# Crystals of space group Imm2: computed longitudinal speed of sound, electronic permittivity, Young's modulus and transverse speed of sound

For 17 crystals of space group Imm2, the longitudinal speed of sound, electronic permittivity, Young's modulus and transverse speed of sound were obtained from PBEsol calculations carried out in VASP 6.6.1, and the results are compiled below.

| crystal | longitudinal speed of sound (km/s) | electronic relative permittivity | Young's modulus (GPa) | transverse speed of sound (km/s) |
|---|---|---|---|---|
| ZnSiO3 | 7.974 | 4.1 | 248.4 | 4.2 |
| BaSc2TiO6 | 6.683 | 5.1 | 160.5 | 3.5 |
| Al2BAsP2 | 7.547 | 10.0 | 147.1 | 4.4 |
| Sc2AlN3 | 8.272 | 6.3 | 143.9 | 4.0 |
| SrSc2TiO6 | 6.774 | 4.9 | 135.9 | 3.4 |
| Al2GaP3 | 7.144 | 9.0 | 121.4 | 4.0 |
| Be4CdSe4S | 5.388 | 6.3 | 105.4 | 3.0 |
| Zn3SeS2 | 5.023 | 6.5 | 84.5 | 2.6 |
| MgZn2SeS2 | 5.104 | 5.7 | 67.9 | 2.6 |
| MgZn2Se3 | 4.383 | 6.3 | 59.3 | 2.2 |
| Al2Se2S | 4.107 | 5.8 | 49.7 | 2.4 |
| Mg3Se2S | 4.985 | 4.5 | 43.6 | 2.3 |
| Mg3TeSeS | 4.514 | 4.9 | 38.3 | 2.1 |
| Na5LiS3 | 5.208 | 3.6 | 38.1 | 2.8 |
| CaZn2SeS2 | 4.236 | 5.7 | 29.9 | 1.7 |
| CsRb5O6 | 3.194 | 2.9 | 26.8 | 1.6 |
| Na3P2NO6 | 4.015 | 2.9 | 26.0 | 2.1 |

A broad positive correlation between transverse speed of sound and longitudinal speed of sound is observed, with a higher transverse speed of sound mostly going together with a higher longitudinal speed of sound. An exception is provided by Al2Se2S and Mg3TeSeS: Al2Se2S has the higher transverse speed of sound (2.4 km/s against 2.1 km/s), yet its longitudinal speed of sound is lower (4.107 km/s against 4.514 km/s). The upper end of the longitudinal speed of sound range is occupied by Sc2AlN3 (8.272 km/s) and the lower end by CsRb5O6 (3.194 km/s).